# Density and volume per atom for a set of crystals that contain hafnium

Below are calculated values of density and volume per atom for 18 crystals that contain hafnium. The calculations used PBE in the unnamed plane-wave code. The mean atomic mass is given for reference. It follows from the formula alone.

```
crystal,structure,density (g/cm³),mean atomic mass (u),volume per atom (Å³)
HfAl2N3,P6_3/mmc,7.6,45.75,10.0
HfB4,R-3m,6.4,44.35,11.6
Hf3SiO8,Immm,8.3,57.63,11.6
HfH3Cl,P-3m1,5.9,43.39,12.3
HfNb2O5,Cmcm,6.8,55.54,13.5
HfC,P1,10.6,95.25,14.9
HfF,zinc blende,9.8,98.74,16.6
HfS4,I4/m,6.0,61.35,16.9
Hf3H,P4/mmm,12.7,134.12,17.5
HfCuSi3,cubic perovskite,6.0,65.26,17.9
ZrHfS3,cubic perovskite,5.3,73.18,23.0
NaHf2,P6/mmm,8.8,126.66,24.0
HfSn2S6,P-31m,4.1,67.59,27.1
HfAu3Sb,Pm-3m,10.6,178.23,27.9
HfMoTe5,P3m1,7.6,130.35,28.4
Y2Hf,I4/mmm,6.9,118.77,28.7
HfSi4,P4/mmm,3.3,58.17,29.0
Ba5HfO2,P-3m1,5.6,112.14,33.2
```

Of all entries, Ba5HfO2 shows the largest volume per atom (33.2 Å³). The smallest volume per atom belongs to HfAl2N3 (10.0 Å³). A higher mean atomic mass usually goes with a larger volume per atom here. This is a tendency, not a strict rule.

Compare Hf3H with HfSi4. The mean atomic mass of Hf3H is higher, at 134.12 u versus 58.17 u. Its volume per atom, at 17.5 Å³ versus 29.0 Å³, is smaller all the same. One more exception comes from HfAu3Sb and Ba5HfO2. Although the mean atomic mass of HfAu3Sb is higher at 178.23 u, compared with 112.14 u for Ba5HfO2, the volume per atom of HfAu3Sb is smaller at 27.9 Å³, compared with 33.2 Å³ for Ba5HfO2. The mean atomic mass hardly separates Hf3SiO8 (57.63 u) from HfSi4 (58.17 u). The volume per atom does, with 11.6 Å³ against 29.0 Å³.